# Survey of crystals that contain indium: formation energy and density of states near the Fermi level

Calculations with optB88-vdW in SIESTA 5.4.2 give the formation energy and density of states near the Fermi level of the 7 crystals that contain indium listed below. The mean atomic mass is not a calculated result. It follows directly from the formula.

| crystal | structure | formation energy (eV/atom) | mean atomic mass (u) | DOS within 0.2 eV of the Fermi level (states/eV per atom) |
|---|---|---|---|---|
| Ga3InSbP3 | Pmm2 | -0.26 | 67 | 0.02 |
| In4SbN3 | P3m1 | -0.01 | 78 | 0.21 |
| Cs2InAgBr6 | P4/mmm | -1.64 | 97 | 0.12 |
| InAg | CsCl type | 0.06 | 111 | 0.40 |
| In3Ag2Sn | C2/m | 0.08 | 113 | 0.45 |
| In5Sb4As | R3m | -0.11 | 114 | 0.05 |
| In4Au3Sn | P4mm | -0.06 | 146 | 0.35 |

Crystals with a higher formation energy mostly have a higher density of states near the Fermi level as well. Ga3InSbP3 and Cs2InAgBr6 go against the tendency. With -0.26 eV/atom against -1.64 eV/atom, the formation energy of Ga3InSbP3 is higher, while its density of states near the Fermi level, 0.02 states/eV per atom, is lower than that of Cs2InAgBr6, 0.12 states/eV per atom. Averaged over the 3 crystals that contain antimony, the density of states near the Fermi level is 0.09 states/eV per atom. For the remaining crystals it is 0.33 states/eV per atom.